**Computed mean nearest-neighbour distance and surface energy across films with (110) faces that contain cobalt**

Here are calculated values for 14 films with (110) faces that contain cobalt, covering mean nearest-neighbour distance and surface energy, obtained with PET-OMat-S using UPET.

```
crystal,crystal structure,film,mean nearest-neighbour distance (Å),surface energy (J/m²)
VCoSi(110),half-Heusler,11.5 Å,2.2998,2.5
CrCoIrPb(110),F-43m,4.5 Å,2.4667,0.8
CdCoIrSi(110),P4mm,8.0 Å,2.4738,1.4
FeCo2NiB2(110),Fmm2,3.6 Å,1.9606,2.3
ZnFeCo2(110),P4/mmm,6.1 Å,2.4207,2.0
Co3Ni2Ru(110),Pmmm,8.1 Å,2.4417,2.1
Fe3Co2Ni(110),P4/mmm,6.1 Å,2.4066,2.1
HfCo(110),CsCl type,6.6 Å,2.6414,1.6
Fe2CoNi(110),P4/mmm,8.2 Å,2.4093,2.0
FeCoNiPt(110),Pmm2,6.3 Å,2.5089,1.8
MnCoB4(110),Pmm2,4.7 Å,1.7781,2.1
Fe5Co2(110),C2/m,11.5 Å,2.4241,2.6
TiCo(110),CsCl type,8.3 Å,2.4746,1.7
Al4CoPtRu2(110),P4/mmm,6.3 Å,2.5339,1.9
```

Looking at the mean nearest-neighbour distance, the extremes are HfCo(110) at 2.6414 Å and MnCoB4(110) at 1.7781 Å. There is a general tendency for the mean nearest-neighbour distance to be smaller where the surface energy is higher, with some exceptions. One pair that goes against the trend is Fe5Co2(110) and MnCoB4(110). The surface energy is 2.6 J/m² for Fe5Co2(110) and 2.1 J/m² for MnCoB4(110), while the mean nearest-neighbour distance is 2.4241 Å and 1.7781 Å, so the mean nearest-neighbour distance of Fe5Co2(110) is larger despite its higher surface energy.